# Calculated maximum shift of a host atom and defect formation energy of carbon vacancies

With PET-OMat-S in UPET 0.3.1, the maximum shift of a host atom and defect formation energy were calculated for 10 carbon vacancies. The table collects the results.

```
crystal	crystal structure	defect	max. shift of a host atom (Å)	defect formation energy (eV)
BaC2S2N2	C2/c	C vacancy, cell of 27 atoms	1.192	2.147
Si3Ge5C4	Pm	C vacancy (site 4 of 4), cell of 23 atoms	1.003	-0.531
GeSn2C	P-4m2	C vacancy, cell of 31 atoms	0.287	-1.627
Al3InC3	P-6m2	C vacancy (5-fold site), cell of 27 atoms	0.217	1.019
NbC	zinc blende	C vacancy, cell of 31 atoms	0.122	1.137
TiWMoC2	R3m	C vacancy (next to 3 Mo and 3 W), cell of 34 atoms	0.091	-0.472
HfWC	P3m1	C vacancy, cell of 26 atoms	0.082	2.542
Ti4Al2CN	P-3m1	C vacancy, cell of 31 atoms	0.050	2.887
TaWMo2C4	P3m1	C vacancy (next to 6 Mo), cell of 31 atoms	0.035	2.333
WMo2C3	P-6m2	C vacancy (next to 6 Mo), cell of 23 atoms	0.028	2.372
```

At the top end of the defect formation energy range stands the C vacancy in Ti4Al2CN with 2.887 eV. The bottom end is the C vacancy in GeSn2C with -1.627 eV. On the whole, maximum shift of a host atom and defect formation energy move in opposite directions: where the maximum shift of a host atom is larger, the defect formation energy tends to be lower. For the C vacancy in BaC2S2N2 and the C vacancy in TiWMoC2 the tendency is reversed: maximum shift of a host atom 1.192 Å against 0.091 Å, defect formation energy 2.147 eV against -0.472 eV, so the C vacancy in BaC2S2N2 has the larger maximum shift of a host atom but the higher defect formation energy. The C vacancy in HfWC and the C vacancy in TaWMo2C4 form a further exception. The maximum shift of a host atom of the C vacancy in HfWC, 0.082 Å, is larger than the 0.035 Å of the C vacancy in TaWMo2C4, whereas the defect formation energy of the C vacancy in HfWC, 2.542 eV, is higher than the 2.333 eV of the C vacancy in TaWMo2C4.

Defect energies refer to atoms exchanged with the pure elements, and every defect is neutral.